## Comparison of crystals of two elements by elastic constant C44 and elastic constant C11

For 11 crystals of two elements, the elastic constant C44 and elastic constant C11 given below were calculated with MACE-MPA-0 in MACE.

\begin{tabular}{lrrr}
\hline
crystal & structure & C44 (GPa) & C11 (GPa) \\
\hline
InAg5 & P-62m & 21.18 & 101 \\
AlPd8 & I4/mmm & 78.48 & 236 \\
TaB2 & I4\_1/amd & 282.19 & 580 \\
Nb2S5 & I4/mmm & 4.41 & 69 \\
TiCu & P4/mmm & 74.24 & 129 \\
InPd & CsCl type & 43.61 & 117 \\
Ge7Sn & P3m1 & 30.29 & 115 \\
GaGe & zinc blende & 14.87 & 48 \\
LaSi6 & P4/nbm & 18.83 & 140 \\
Fe5Ni4 & I4/mmm & 100.19 & 269 \\
FeN & rock salt & 56.28 & 150 \\
\hline
\end{tabular}

The elastic constant C44 ranges from 4.41 GPa for Nb2S5 to 282.19 GPa for TaB2. Ordered by elastic constant C11, the crystals fall roughly into the same order of elastic constant C44. One departure from this trend concerns LaSi6 and InPd. Although the elastic constant C11 of LaSi6 is higher (140 GPa versus 117 GPa), its elastic constant C44 is lower (18.83 GPa versus 43.61 GPa).